For 13 crystals of space group P-3m1, the minimum optical phonon frequency, volume per atom and maximum zone-centre phonon frequency without LO shift were calculated with HSE06 using the unnamed plane-wave code. The results are given below.

| crystal | min. optical phonon at Γ (cm⁻¹) | volume per atom (Å³) | max. phonon at Γ, no LO shift (cm⁻¹) |
|---|---|---|---|
| Cu2Sn3 | 52.51 | 21.4 | 151.72 |
| In3Cu2 | 67.07 | 19.7 | 166.35 |
| Y2Se3 | 74.58 | 26.8 | 205.96 |
| In3Ni2 | 110.00 | 17.6 | 207.87 |
| Ga3Cu2 | 83.51 | 15.4 | 222.61 |
| Y3Mg2Sn | 79.49 | 26.6 | 246.12 |
| Ba2MgS3 | 65.40 | 27.2 | 296.02 |
| Sr2MgS3 | 89.44 | 23.9 | 316.64 |
| Al3Ni2Rh | 132.51 | 12.3 | 347.79 |
| Ti3SbO2 | 39.17 | 12.6 | 453.69 |
| Nb2VC3 | 137.12 | 10.3 | 659.88 |
| ZrNbC2 | 101.63 | 11.9 | 709.95 |
| Ti2VC3 | 188.34 | 9.5 | 733.62 |

At 27.2 Å³, the volume per atom of Ba2MgS3 is the largest in the set. That of Ti2VC3, 9.5 Å³, is the smallest. In most cases, a higher maximum zone-centre phonon frequency without LO shift goes with a smaller volume per atom.

The tendency does not hold for Ba2MgS3 and In3Cu2. The maximum zone-centre phonon frequency without LO shift of Ba2MgS3 is higher, 296.02 cm⁻¹ against 166.35 cm⁻¹, but its volume per atom, 27.2 Å³, is larger than that of In3Cu2, 19.7 Å³. The mean volume per atom is 25.9 Å³ among the 3 crystals that contain magnesium and 15.8 Å³ among the others.